# Calculated density of states near the Fermi level, work function and surface energy of films with (0001) faces

This table gives calculated values, not measured ones: the density of states near the Fermi level, work function and surface energy of 6 films with (0001) faces, obtained with PBE in GPAW 26.7.0 with local orbitals.

| crystal | crystal structure | film | DOS within 0.2 eV of the Fermi level (states/eV per atom) | work function (eV) | surface energy (J/m²) |
|---|---|---|---|---|---|
| In(0001) | R-3m | 9.8 Å | 0.5 | 3.93 | 0.344 |
| Al3Cu2(0001) | P-3m1 | 15.2 Å | 0.3 | 4.27 | 1.146 |
| WPb2(0001) | P6_222 | 10.1 Å | 0.9 | 4.14 | 0.496 |
| NbW4(0001) | R-3m | 9.3 Å | 0.8 | 4.17 | 3.479 |
| Mn3Sn(0001) | P6_3/mmc | 8.6 Å | 1.1 | 4.37 | 1.483 |
| HfSn2(0001) | P6_222 | 5.1 Å | 0.9 | 3.85 | 1.065 |

The density of states near the Fermi level ranges from 0.3 states/eV per atom for Al3Cu2(0001) to 1.1 states/eV per atom for Mn3Sn(0001). In this table, the density of states near the Fermi level and the surface energy show no clear relation.